For 6 films with (001) faces, the table gives the maximum atomic spin moment, surface energy, mean nearest-neighbour distance and work function as calculated with PBEsol in Quantum ESPRESSO 7.5.

<table>
<tr><th>crystal</th><th>crystal structure</th><th>film</th><th>max. spin moment of an atom (μB)</th><th>surface energy (J/m²)</th><th>mean nearest-neighbour distance (Å)</th><th>work function (eV)</th></tr>
<tr><td>Ni(001)</td><td>fcc</td><td>15.6 Å</td><td>0.777</td><td>2.672</td><td>2.430</td><td>5.04</td></tr>
<tr><td>CoCu(001)</td><td>Pmmn</td><td>15.0 Å</td><td>1.631</td><td>2.146</td><td>2.419</td><td>4.45</td></tr>
<tr><td>CoPd(001)</td><td>C2/m</td><td>13.1 Å</td><td>2.040</td><td>2.137</td><td>2.496</td><td>4.87</td></tr>
<tr><td>MnSi(001)</td><td>P2_13</td><td>4.5 Å</td><td>2.618</td><td>2.419</td><td>2.335</td><td>4.49</td></tr>
<tr><td>MnCoSi(001)</td><td>Pnma</td><td>13.6 Å</td><td>3.257</td><td>2.687</td><td>2.299</td><td>4.32</td></tr>
<tr><td>MnAu2(001)</td><td>I4/mmm</td><td>17.2 Å</td><td>3.908</td><td>1.641</td><td>2.735</td><td>4.97</td></tr>
</table>

Of the crystals listed, MnCoSi(001) has the highest surface energy, at 2.687 J/m², and MnAu2(001) the lowest surface energy, at 1.641 J/m². As a tendency, crystals whose surface energy is higher have a smaller mean nearest-neighbour distance. The tendency does not hold for Ni(001) and CoCu(001): the surface energy of Ni(001) is higher (2.672 J/m² against 2.146 J/m²), but its mean nearest-neighbour distance, 2.430 Å, is larger than that of CoCu(001), 2.419 Å.